## The calculated lattice parameter a and band gap of a set of crystals with the half-Heusler structure

Using MS2 in GPAW, we calculated the lattice parameter a and band gap of 12 crystals with the half-Heusler structure, and the results are collected in the table below.

```
crystal   a (Å)  band gap (eV)
ZrRhAs   6.0527          1.336
TiRhAs   5.8463          1.087
TaInPt   6.1842          1.067
TaGaPt   5.9897          1.018
TaTlPt   6.2273          0.989
HfPdGe   6.0658          0.594
ScRhTe   6.2479          0.560
HfRhAs   6.0199          0.479
LiTlC    5.5295          0.000
TaNiSi   5.6153          0.000
TiTaSi   6.1170          0.000
ScRhSe   6.0484          0.000
```

The series TaGaPt 1.018 eV, TaInPt 1.067 eV, TaTlPt 0.989 eV, in which only one element moves down its group, shows no steady trend in the band gap. Knowing the band gap of a crystal in this table tells one little about its lattice parameter a. If the table is split in two, the 3 crystals that contain platinum average 1.025 eV in band gap, while the remaining ones average 0.451 eV.